**Lattice parameter a, isotopically pure lattice thermal conductivity at 300 K, Debye temperature and elastic constant C33 across crystals of space group I-42m that contain selenium**

For 10 crystals of space group I-42m that contain selenium the table gives lattice parameter a, isotopically pure lattice thermal conductivity at 300 K, Debye temperature and elastic constant C33, each value calculated at the PET-OMAD-S level with UPET.

| crystal | a (Å) | lattice thermal conductivity at 300 K, single isotopes (W/(m K)) | elastic Debye temperature (K) | C33 (GPa) |
|---|---|---|---|---|
| AlCd2AgSe4 | 5.9985 | 3 | 200.26 | 64.8 |
| InCd2AgSe4 | 6.0828 | 3 | 179.55 | 61.3 |
| CdAg2SiSe4 | 5.8086 | 1 | 190.08 | 71.0 |
| MgAg2SnSe4 | 5.9397 | 1 | 184.07 | 64.0 |
| GaCd2AgSe4 | 6.0053 | 3 | 196.26 | 64.0 |
| AlAgHg2Se4 | 6.0173 | 1 | 173.77 | 63.3 |
| Mg2AlAgSe4 | 5.9327 | 3 | 225.44 | 63.2 |
| Zn2AlAgSe4 | 5.7553 | 4 | 249.79 | 80.2 |
| TlCd2AgSe4 | 6.1103 | 4 | 173.17 | 60.6 |
| CdAg2GeSe4 | 5.8642 | 1 | 179.59 | 67.7 |

If you sort by lattice parameter a, the elastic constants C33 tend to drop as you go, so a larger lattice parameter a mostly goes with a lower elastic constant C33. Compare GaCd2AgSe4 with Mg2AlAgSe4. The lattice parameter a is larger for GaCd2AgSe4 (6.0053 Å against 5.9327 Å), but the elastic constant C33 of GaCd2AgSe4 is higher (64.0 GPa against 63.2 GPa).